## Crystals that contain antimony and their computed band gaps

The band gaps shown in the table for 6 crystals that contain antimony are not measured but computed, using AM05 as implemented in ABINIT. It should be kept in mind that the geometries come from a prior relaxation with PBEsol. The mean atomic mass requires no calculation of the crystal at all, since it follows from the formula.

```
crystal           mean atomic mass (u)  band gap (eV)
LiBeSb (P4/nmm)                     46           0.61
Ga4SbAsP2 (Pmm2)                    67           0.42
Al2GaSb3 (P3m1)                     81           0.51
AlGaInSb3 (P3m1)                    96           0.00
InAlSb2 (R3m)                       96           0.44
InSb (Immm)                        118           0.00
```

On the whole, the band gap and the mean atomic mass move in opposite directions: where the band gap is larger, the mean atomic mass is mostly lower, with some exceptions. A counterexample is provided by Al2GaSb3, whose band gap of 0.51 eV is larger than the 0.42 eV of Ga4SbAsP2, while its mean atomic mass (81 u) is nevertheless higher than the 67 u of Ga4SbAsP2.